For 9 crystals of space group Pmm2, the density, effective hole mass and formation energy given in the table were obtained from r2SCAN calculations performed with the unnamed code.

```
crystal,density (g/cm³),hole mass (mₑ),formation energy (eV/atom)
Ta2NbVO10,6.56,2.3,-2.782
Ta2NbSbO10,7.03,1.8,-2.552
Ta2NbPO10,6.69,2.7,-2.538
TiSnPb2O6,8.49,0.6,-2.053
Cs2Pb2Br3Cl3,4.34,0.2,-1.679
BeCdSeS,4.63,0.4,-0.848
Al2Ga4AsP5,3.75,0.3,-0.578
MnCd3Te4,5.47,0.3,-0.576
In3As2P,5.28,0.1,-0.381
```

The effective hole mass and the density tend to increase together, so that crystals whose effective hole mass is larger mostly show a higher density. This trend does not hold for every pair, however. Of Al2Ga4AsP5 and In3As2P, Al2Ga4AsP5 has the larger effective hole mass (0.3 mₑ against 0.1 mₑ), yet its density (3.75 g/cm³) is lower than that of In3As2P (5.28 g/cm³). The density ranges from 3.75 g/cm³ for Al2Ga4AsP5 to 8.49 g/cm³ for TiSnPb2O6. For the 4 crystals that contain oxygen, the mean density amounts to 7.19 g/cm³, whereas the other crystals have a mean of 4.69 g/cm³.